**Results for crystals that contain lead: effective hole mass, effective electron mass and band gap**

Here we have 6 crystals that contain lead. Their effective hole mass, effective electron mass and band gap were computed with PBEsol, using GPAW. The formula alone gives the mean atomic mass, so that column does not depend on the calculations.

\begin{tabular}{lrrrrr}
\hline
crystal & structure & hole mass (mₑ) & mean atomic mass (u) & electron mass (mₑ) & band gap (eV) \\
\hline
Zn2GePb2O8 & C2/m & 3.67 & 57 & 0.2 & 0.394 \\
Ba3ZrPb2O9 & P-3m1 & 1.12 & 71 & 0.2 & 1.027 \\
SnPb3F12 & P4/mmm & 0.83 & 61 & 0.4 & 1.736 \\
SiPbS4 & I-4 & 0.61 & 61 & 0.6 & 0.864 \\
Cd4Pb4SeS7 & Cm & 0.53 & 99 & 0.7 & 1.249 \\
Ba2WPbO6 & I4/m & 0.40 & 76 & 0.7 & 1.901 \\
\hline
\end{tabular}

The band gap and the effective hole mass tend to move in opposite directions: where the band gap is larger, the effective hole mass is mostly smaller. The tendency does not hold for Ba3ZrPb2O9 compared with SiPbS4. Although the band gap of Ba3ZrPb2O9 is larger, at 1.027 eV against 0.864 eV, its effective hole mass of 1.12 mₑ is larger than the 0.61 mₑ of SiPbS4.